The following table collects band gaps for 8 crystals of space group R3c that contain oxygen. These are calculated values, obtained with PW91 using GPAW. The crystal structures were relaxed beforehand with PBEsol, a different method from the one used for these values. We should keep in mind that the mean atomic mass is taken from the formula. It is not a calculated result.

| crystal | band gap (eV) | mean atomic mass (u) |
|---|---|---|
| AlGaO3 | 3.977 | 28.9 |
| TiZnO3 | 2.910 | 32.2 |
| ScGaO3 | 3.973 | 32.5 |
| NaNbO3 | 2.752 | 32.8 |
| ScBiO3 | 3.130 | 60.4 |
| BiFeO3 | 0.000 | 62.6 |
| NiBiO3 | 0.000 | 63.1 |
| RuBiO3 | 0.000 | 71.6 |

Crystals with a higher mean atomic mass tend to have a smaller band gap. The tendency is not without exceptions. Compare ScGaO3 with TiZnO3: the mean atomic mass of ScGaO3, 32.5 u, is higher than the 32.2 u of TiZnO3, and yet the band gap of ScGaO3, 3.973 eV, is larger than that of TiZnO3, 2.910 eV. The mean band gap is 0.782 eV for the 4 crystals that contain bismuth, and 3.403 eV for those that do not.